# Band gap, ionisation energy and electron affinity of single layers

This table gathers calculated values of band gap, ionisation energy and electron affinity for 14 single layers. The calculations used HSE06@PBE and were run in GPAW 26.7.0. Before the calculations, the structures were relaxed using LDA.

```
crystal,band gap (eV),ionisation energy (eV),electron affinity (eV)
SnS2,2.441,7.281,4.84
PtS2,2.633,6.951,4.32
MgI2,4.610,6.850,2.24
HfS2,2.045,6.796,4.75
SnSeS,1.586,6.566,4.98
PtSnSeS3,1.755,6.240,4.49
AlN,4.129,6.231,2.10
HfSeS,1.424,6.083,4.66
BiSb3S6,1.231,6.067,4.84
W3MoSe2S6,2.414,5.762,3.35
BiSbSe3,0.991,5.668,4.68
BiSb3Se6,1.000,5.620,4.62
BiSb3Te6,1.092,5.060,3.97
GeS,1.795,4.691,2.90
```

The band gap is largest for MgI2 (4.610 eV) and smallest for BiSbSe3 (0.991 eV). As a general tendency, the band gap is larger in crystals whose ionisation energy is higher. For SnSeS and W3MoSe2S6 the pattern is reversed: SnSeS leads in ionisation energy (6.566 eV against 5.762 eV), yet its band gap is smaller (1.586 eV against 2.414 eV). For MgI2 and HfS2, the ionisation energy is almost the same (6.850 eV and 6.796 eV), while the band gap differs markedly (4.610 eV and 2.045 eV).